Results for crystals of the CsCl type: lattice parameter a, elastic constant C12 and elastic constant C44

The table below lists the lattice parameter a, elastic constant C12 and elastic constant C44 of 7 crystals of the CsCl type, all calculated with MACE-MPA-0 in MACE.

| crystal | a (Å) | C12 (GPa) | C44 (GPa) |
|---|---|---|---|
| YCu | 3.4950 | 52.4 | 39.76 |
| YAu | 3.6089 | 60.8 | 33.04 |
| ScPd | 3.3141 | 82.9 | 40.49 |
| InAg | 3.4903 | 50.6 | 8.54 |
| LuAu | 3.5316 | 66.4 | 43.84 |
| InNi | 3.1482 | 105.8 | 58.32 |
| YAg | 3.6532 | 46.1 | 35.47 |

Among the crystals in the table, InNi has the highest elastic constant C44 at 58.32 GPa, and InAg has the lowest at 8.54 GPa. Crystals with a higher elastic constant C44 tend to have a higher elastic constant C12 as well, though not in every case.

One exception is YCu. Its elastic constant C44 is higher than that of YAu (39.76 GPa against 33.04 GPa), yet its elastic constant C12 is lower (52.4 GPa against 60.8 GPa). YCu and ScPd have nearly the same elastic constant C44 (39.76 GPa and 40.49 GPa), but their elastic constants C12 clearly differ: 52.4 GPa against 82.9 GPa.